This file covers 10 crystals that contain boron. Their minimum optical phonon frequencies are results of calculations with WC in SIESTA, not measured values. The column of mean atomic mass is computed from composition, not from the calculations.

| crystal | structure | mean atomic mass (u) | min. optical phonon at Γ (cm⁻¹) |
|---|---|---|---|
| MgB2 | P6/mmm | 15.31 | 356 |
| ScNbB4 | P6/mmm | 30.18 | 247 |
| BP | wurtzite | 20.89 | 208 |
| Mg3BN3 | P4/mmm | 17.96 | 148 |
| B2SbAs | P3m1 | 54.58 | 105 |
| InBP2 | R3m | 46.89 | 83 |
| LaRh3B | Pm-3m | 91.69 | 82 |
| NiAuB | Pmn2_1 | 88.82 | 81 |
| LaSc3B | Pm-3m | 56.92 | 59 |
| Ba2CaB2O6 | R-3m | 39.30 | 47 |

Across the table, the minimum optical phonon frequency mostly falls as the mean atomic mass rises, though not in every case. One case that departs from this is LaRh3B, whose mean atomic mass of 91.69 u exceeds the 39.30 u of Ba2CaB2O6, while its minimum optical phonon frequency of 82 cm⁻¹ is higher than the 47 cm⁻¹ of Ba2CaB2O6.

ScNbB4 and Mg3BN3 also do not follow the tendency. The mean atomic mass of ScNbB4 is 30.18 u and that of Mg3BN3 is 17.96 u, so ScNbB4 has the higher mean atomic mass. Its minimum optical phonon frequency, however, is 247 cm⁻¹, which is higher than the 148 cm⁻¹ of Mg3BN3. Within the table, the minimum optical phonon frequency is highest for MgB2, at 356 cm⁻¹, and lowest for Ba2CaB2O6, at 47 cm⁻¹.